Calculated mean nearest-neighbour distance and density for crystals of space group Cm

The following mean nearest-neighbour distance and density values were obtained from GPAW calculations with PBE+D3(BJ). The set comprised 10 crystals of space group Cm. The mean atomic mass column was taken from the formula, not from the calculations.

```
crystal	mean atomic mass (u)	mean nearest-neighbour distance (Å)	density (g/cm³)
WSeS	98.29	2.4472	8.7
W2MoSe3S3	88.52	2.4468	7.9
Bi4AsTeSe3Br	135.53	2.8863	7.6
Ta2WS6	82.01	2.4281	7.5
HfNbSn2Te8	127.47	2.8458	7.2
Sn2Te3Se	116.53	2.8996	6.8
InSb3Te6	124.57	2.9914	6.7
NbMo2Se3S3	68.66	2.4482	6.1
WMo3S8	60.68	2.3999	5.9
AlGa3As2P2	55.99	2.3998	4.3
```

The mean nearest-neighbour distance ranged from 2.3998 Å for AlGa3As2P2 to 2.9914 Å for InSb3Te6. As a rule, where the mean nearest-neighbour distance was larger, the mean atomic mass was higher too. Sn2Te3Se and HfNbSn2Te8 went against this trend. Sn2Te3Se had the larger mean nearest-neighbour distance of the two (2.8996 Å against 2.8458 Å), yet its mean atomic mass was lower: 116.53 u against 127.47 u. The results said nothing about whether all of these crystals could be made. Several were purely hypothetical.